What follows is a table of volume per atom, density and formation energy for 11 crystals that contain gallium, computed with CP2K at the PBE level. The column with the mean atomic mass is taken from the formula of each crystal rather than from the calculations.

| crystal | structure | volume per atom (Å³) | density (g/cm³) | mean atomic mass (u) | formation energy (eV/atom) |
|---|---|---|---|---|---|
| AlGaIn6Sb4As4 | Pm | 31.68 | 5.15 | 98.3 | -0.20 |
| GaIn2As3 | Imm2 | 27.86 | 5.21 | 87.4 | -0.28 |
| GaAs | wurtzite | 23.89 | 5.03 | 72.3 | -0.36 |
| VGaC2 | P3m1 | 12.41 | 4.84 | 36.2 | 0.41 |
| HfGa6W | C2/m | 16.38 | 9.89 | 97.6 | -0.13 |
| CaAl2Ga2 | Imm2 | 21.01 | 3.69 | 46.7 | -0.29 |
| Ga2SbAs | P-4m2 | 27.12 | 5.15 | 84.0 | -0.23 |
| MnCr3GaIn | P4mm | 13.48 | 8.12 | 65.9 | 0.16 |
| LiGaS2 | Pmmm | 22.46 | 2.60 | 35.2 | -0.62 |
| GaAl3N4 | P3m1 | 10.94 | 3.92 | 25.8 | -1.17 |
| AlGa5P6 | Cm | 21.02 | 3.70 | 46.8 | -0.49 |

Looking at the volume per atom and the mean atomic mass side by side, the two tend to increase together: a larger volume per atom mostly comes with a higher mean atomic mass. Set against MnCr3GaIn, LiGaS2 breaks the pattern: with 22.46 Å³ its volume per atom is larger than the 13.48 Å³ of MnCr3GaIn, but with 35.2 u its mean atomic mass is lower than the 65.9 u of MnCr3GaIn.

A further exception is GaAs, which has a larger volume per atom than HfGa6W (23.89 Å³ against 16.38 Å³), yet its mean atomic mass, at 72.3 u, is lower than that of HfGa6W, which is 97.6 u. The volume per atom ranges from 10.94 Å³ for GaAl3N4 up to 31.68 Å³ for AlGaIn6Sb4As4. Averaged over the 4 crystals that contain arsenic, the volume per atom is 27.64 Å³. For the remaining crystals the mean is 16.81 Å³.